We calculated minimum direct gap and effective electron mass for 9 crystals of space group Pm that contain nitrogen with GLLB-SC in GPAW, and the results are collected in the table below. Structural relaxation was done separately and earlier, with PBEsol.

```json
[
  {"crystal": "GeSn5N8", "minimum direct gap (eV)": 1.4, "electron mass (mₑ)": 0.15},
  {"crystal": "Ga3AlN4", "minimum direct gap (eV)": 3.9, "electron mass (mₑ)": 0.23},
  {"crystal": "Al3InN4", "minimum direct gap (eV)": 3.6, "electron mass (mₑ)": 0.28},
  {"crystal": "SiGe5N8", "minimum direct gap (eV)": 4.2, "electron mass (mₑ)": 0.29},
  {"crystal": "SiGeSnN4", "minimum direct gap (eV)": 3.1, "electron mass (mₑ)": 0.29},
  {"crystal": "Si2Ge3SnN8", "minimum direct gap (eV)": 3.8, "electron mass (mₑ)": 0.31},
  {"crystal": "Si3GeSn2N8", "minimum direct gap (eV)": 3.7, "electron mass (mₑ)": 0.35},
  {"crystal": "ZrZnAl2N4", "minimum direct gap (eV)": 4.2, "electron mass (mₑ)": 0.36},
  {"crystal": "Hf2GeN4", "minimum direct gap (eV)": 2.8, "electron mass (mₑ)": 0.43}
]
```

There is no obvious pattern connecting minimum direct gap with effective electron mass in the table. The largest effective electron mass in the table belongs to Hf2GeN4, at 0.43 mₑ, and the smallest to GeSn5N8, at 0.15 mₑ.